### The formation energy and maximum zone-centre phonon frequency without LO shift of crystals of space group P-3m1

The calculations cover 10 crystals of space group P-3m1. They were run with PBE in CP2K 2026.2. The table collects the resulting formation energy and maximum zone-centre phonon frequency without LO shift.

```
crystal	formation energy (eV/atom)	max. phonon at Γ, no LO shift (cm⁻¹)
Pb3Se2S	-0.5568	194
ZnSn2S3	-0.4027	240
ZnSn2Se3	-0.3920	156
WMoN2	-0.3753	596
Pt2Si3	-0.3232	315
TaNbC2	-0.2905	599
AgAuPd6Sn4	-0.2867	167
Ge3Se2S	-0.2274	218
NiPtTe2	-0.1259	186
Rb2PtSi2	-0.0231	655
```

Of all crystals in the table, Rb2PtSi2 has the highest formation energy, at -0.0231 eV/atom. The lowest formation energy belongs to Pb3Se2S, at -0.5568 eV/atom. For these crystals, the maximum zone-centre phonon frequency without LO shift and the formation energy appear unrelated. The mean formation energy is -0.1574 eV/atom for the 3 crystals that contain platinum. It is -0.3616 eV/atom for the others.